For 7 crystals that contain silicon, the density and volume per atom were calculated with MACE-MPA-0 using MACE 0.3.16, and the results are given below. Unlike the other columns, the mean atomic mass follows directly from each formula.

\begin{tabular}{lrrr}
\hline
crystal & density (g/cm³) & mean atomic mass (u) & volume per atom (Å³) \\
\hline
ZrSi2 (Cmcm) & 4.884 & 49.13 & 16.71 \\
Si2GeSnO8 (P2) & 5.553 & 31.29 & 9.36 \\
CoMoSi4 (Cmmm) & 5.805 & 44.54 & 12.74 \\
SiGeSn2O8 (Imm2) & 6.011 & 38.84 & 10.73 \\
Ti2TaSiC2 (P6\_3mc) & 7.458 & 54.80 & 12.20 \\
Ni3PtSi4 (R3) & 8.293 & 60.44 & 12.10 \\
PdIrSiGe (Pm) & 10.761 & 99.84 & 15.41 \\
\hline
\end{tabular}

Crystals with a higher density mostly have a higher mean atomic mass as well. The tendency does not hold for SiGeSn2O8 and ZrSi2. Although the density of SiGeSn2O8, 6.011 g/cm³, is higher than that of ZrSi2, 4.884 g/cm³, its mean atomic mass of 38.84 u is lower than the 49.13 u of ZrSi2.

The volume per atom of ZrSi2 is 16.71 Å³, against 10.73 Å³ for SiGeSn2O8. This explains why ZrSi2 is the less dense crystal despite its heavier atoms, since density is mean atomic mass over volume per atom. At 10.761 g/cm³, the density of PdIrSiGe is the highest in the table. The lowest is that of ZrSi2, at 4.884 g/cm³.